### Films with (110) faces: minimum direct gap and ionisation energy

Below are the minimum direct gap and ionisation energy of 13 films with (110) faces. Each value was computed with r2SCAN in the unnamed plane-wave code.

\begin{tabular}{lrrrr}
\hline
crystal & crystal structure & film & minimum direct gap (eV) & ionisation energy (eV) \\
\hline
SrF2(110) & fluorite & 8.2 Å & 6.4 & 6.92 \\
YPO4(110) & I4\_1/amd & 4.9 Å & 5.1 & 7.64 \\
ZrTiO4(110) & C2/m & 3.7 Å & 4.3 & 7.67 \\
BeSe(110) & zinc blende & 20.1 Å & 3.3 & 6.20 \\
V2Cd2O7(110) & C2/m & 16.6 Å & 3.1 & 7.45 \\
InP(110) & zinc blende & 4.2 Å & 2.2 & 5.61 \\
GaN(110) & zinc blende & 11.1 Å & 2.0 & 5.92 \\
AgCl(110) & rock salt & 15.4 Å & 1.5 & 5.86 \\
Pb7SeS6(110) & C2/m & 8.3 Å & 1.5 & 4.86 \\
SiGe(110) & zinc blende & 7.9 Å, H-capped & 1.5 & 4.70 \\
InAs(110) & zinc blende & 10.9 Å & 1.0 & 5.09 \\
Li2VO2F(110) & C2/m & 7.9 Å & 0.6 & 3.20 \\
Ba3ZnN2O(110) & P4/mmm & 14.4 Å & 0.6 & 2.42 \\
\hline
\end{tabular}

In most of the table, where the ionisation energy is higher, the minimum direct gap is larger as well. ZrTiO4(110) and SrF2(110) run against this tendency. Although the ionisation energy of ZrTiO4(110) is higher, 7.67 eV as against 6.92 eV, its minimum direct gap (4.3 eV) is smaller than that of SrF2(110) (6.4 eV). No crystal in the table exceeds the ionisation energy of ZrTiO4(110), which is 7.67 eV, and none falls below that of Ba3ZnN2O(110), which is 2.42 eV.